Results for zinc-doped crystals: distance to the site's neighbours, substitution energy and change in volume per atom

The table lists the distance to the site's neighbours, substitution energy and change in volume per atom of 19 zinc-doped crystals, as calculated with MACE-MPA-0 in MACE.

| crystal | crystal structure | defect | mean distance to neighbours (Å) | substitution energy (eV) | change in volume (%) |
|---|---|---|---|---|---|
| LaAlO3 | R-3c | Zn-doped, cell of 70 atoms | 2.062 | 5.14 | 1.38 |
| MgF2 | Imma | Zn-doped, cell of 24 atoms | 2.013 | 3.62 | 0.64 |
| Al | fcc | Zn-doped, cell of 36 atoms | 2.845 | 0.11 | -0.16 |
| Fe4Ni3Pt | Cmmm | Zn-doped, cell of 32 atoms | 2.564 | 0.61 | -0.89 |
| MgGa2O4 | Imma | Zn-doped, cell of 56 atoms | 2.006 | 1.75 | 0.52 |
| InIr3 | Cu3Au type | Zn-doped, cell of 32 atoms | 2.739 | -0.18 | -1.05 |
| BN | wurtzite | Zn-doped, cell of 36 atoms | 1.829 | 5.34 | 5.65 |
| Co2Cu | P-3m1 | Zn-doped, cell of 27 atoms | 2.549 | -0.02 | 0.94 |
| HgPt3 | Cu3Au type | Zn-doped, cell of 32 atoms | 2.802 | -1.48 | -1.18 |
| YAl3 | P6_3/mmc | Zn-doped, cell of 24 atoms | 3.000 | 0.22 | -0.17 |
| AlGaIn2O6 | P-6m2 | Zn-doped, cell of 40 atoms | 2.059 | 4.47 | 1.59 |
| TiPt3 | Cu3Au type | Zn-doped, cell of 32 atoms | 2.774 | 0.68 | -0.21 |
| Al2NiCu | P2/m | Zn-doped, cell of 32 atoms | 2.648 | 0.34 | -0.21 |
| AlRh | CsCl type | Zn-doped, cell of 32 atoms | 2.627 | 1.00 | 0.07 |
| FeIr4 | I4/m | Zn-doped, cell of 30 atoms | 2.731 | 0.22 | 0.31 |
| Ga2In6As7P | Pm | Zn-doped, cell of 32 atoms | 2.507 | 0.19 | -0.06 |
| FeCoSi4 | R-3m | Zn-doped, cell of 24 atoms | 2.503 | 2.20 | 2.58 |
| AuSn | NiAs type | Zn-doped, cell of 32 atoms | 2.810 | 0.27 | -1.06 |
| AlCuO2 | P6_3/mmc | Zn-doped, cell of 32 atoms | 1.877 | -0.13 | 0.61 |

Crystals with a larger change in volume per atom tend to have a smaller distance to the site's neighbours. One exception concerns Zn-doped FeCoSi4 and Zn-doped AlCuO2. The change in volume per atom is larger for Zn-doped FeCoSi4 (2.58 %) than for Zn-doped AlCuO2 (0.61 %), while the distance to the site's neighbours of Zn-doped FeCoSi4, at 2.503 Å, is larger than that of Zn-doped AlCuO2, at 1.877 Å. For the 4 crystals that contain oxygen, the distance to the site's neighbours averages 2.001 Å. The other crystals average 2.596 Å. The defects are neutral, and their energies refer to atoms exchanged with the pure elements.